We consider 7 tungsten-doped crystals. Their gap between filled and empty levels and distance to the site's neighbours were calculated with VASP at the PBE+D3(BJ) level and are listed below.

```
crystal   crystal structure                                                               defect  gap between filled and empty levels (eV)  mean distance to neighbours (Å)
MoS2               P6_3/mmc  W-doped, +1.5% biaxial strain in the (0001) plane, cell of 24 atoms                                     0.746                           2.4098
Mo2Se3S                P3m1                                            W-doped, cell of 24 atoms                                     0.682                           2.5254
Mo2SeS3                C2/m                                            W-doped, cell of 24 atoms                                     0.723                           2.4418
MoSeS                 P-3m1                                            W-doped, cell of 36 atoms                                     0.680                           2.4124
Mo2TeSe3               P3m1                                            W-doped, cell of 24 atoms                                     0.594                           2.5409
MoTeSe                P-6m2                                            W-doped, cell of 24 atoms                                     0.602                           2.7056
MoTeS                P6_3mc                                            W-doped, cell of 24 atoms                                     0.388                           2.5672
```

Of the crystals listed, W-doped MoTeSe has the largest distance to the site's neighbours, 2.7056 Å, and W-doped MoS2 the smallest, 2.4098 Å. The gap between filled and empty levels and the distance to the site's neighbours tend to move in opposite directions: where the gap between filled and empty levels is larger, the distance to the site's neighbours is usually smaller. An exception is W-doped Mo2Se3S. Its gap between filled and empty levels of 0.682 eV exceeds the 0.680 eV of W-doped MoSeS, but its distance to the site's neighbours, 2.5254 Å, is larger than that of W-doped MoSeS, 2.4124 Å.